**Calculated surface energy and mean nearest-neighbour distance of films that contain nitrogen**

Set: 9 films that contain nitrogen. Quantities: surface energy and mean nearest-neighbour distance. Source: PET-OMAD-S calculations in UPET.

```
crystal        crystal structure    film  surface energy (J/m²)  mean nearest-neighbour distance (Å)
In2PN(11-20)                P3m1   9.5 Å                   0.46                                 2.22
Ga5P4N(100)                 Imm2   3.7 Å                   0.67                                 2.12
MgSiN2(11-20)               P3m1   9.3 Å                   0.92                                 1.77
ScInN2(001)             I4_1/amd   6.8 Å                   1.11                                 2.20
HfTiN2(010)                 Pmmn   8.7 Å                   1.36                                 2.11
AlN(11-20)              wurtzite  11.0 Å                   2.37                                 1.85
Nb2CN(100)                  Imm2   8.9 Å                   2.81                                 2.14
Zr5CN4(100)                 C2/m   9.3 Å                   2.87                                 2.16
TaN(11-20)               WC type   5.9 Å                   3.02                                 2.09
```

No clear trend links the mean nearest-neighbour distance to the surface energy here. The surface energy spans from 0.46 J/m² for In2PN(11-20) to 3.02 J/m² for TaN(11-20).